## Computed defect formation energy, maximum shift of a host atom and gap between filled and empty levels for sulfur interstitials

For 9 sulfur interstitials, we calculate the defect formation energy, maximum shift of a host atom and gap between filled and empty levels with PBE+D3(BJ), running the calculations in the unnamed code, and collect the results in the table below.

| crystal | crystal structure | defect | defect formation energy (eV) | max. shift of a host atom (Å) | gap between filled and empty levels (eV) |
|---|---|---|---|---|---|
| Al2SeS | P-6m2 | S interstitial, cell of 73 atoms | -1.2 | 0.7 | 1.3 |
| InS | C2/m | S interstitial, +1% biaxial strain in the (001) plane, cell of 37 atoms | 2.0 | 0.8 | 0.8 |
| WS2 | R3m | S interstitial, cell of 37 atoms | 5.6 | 0.8 | 0.8 |
| Hf2SeS3 | P3m1 | S interstitial, cell of 25 atoms | 1.2 | 1.0 | 0.6 |
| SnS2 | CdI2 type | S interstitial, +1.6% biaxial strain in the (0001) plane, cell of 28 atoms | 2.1 | 1.5 | 0.5 |
| W4SeS7 | P3m1 | S interstitial, cell of 49 atoms | 1.8 | 1.6 | 0.5 |
| BiSb3Te3S3 | R3m | S interstitial, cell of 31 atoms | 0.8 | 0.9 | 0.4 |
| WMoS4 | P-3m1 | S interstitial, cell of 49 atoms | 2.3 | 2.4 | 0.4 |
| MoS2 | P6_3/mmc | S interstitial, +0.75% biaxial strain in the (0001) plane, cell of 25 atoms | 4.1 | 1.0 | 0.3 |

The table shows an opposing tendency: a larger maximum shift of a host atom usually goes with a smaller gap between filled and empty levels. Compare the S interstitial in W4SeS7 with the S interstitial in MoS2. The maximum shift of a host atom is larger for the S interstitial in W4SeS7, 1.6 Å against 1.0 Å, and still the gap between filled and empty levels of the S interstitial in W4SeS7 is larger: 0.5 eV against 0.3 eV. The gap between filled and empty levels ranges from 0.3 eV for the S interstitial in MoS2 up to 1.3 eV for the S interstitial in Al2SeS.

These are neutral defects, with energies given for atoms exchanged with the pure elements.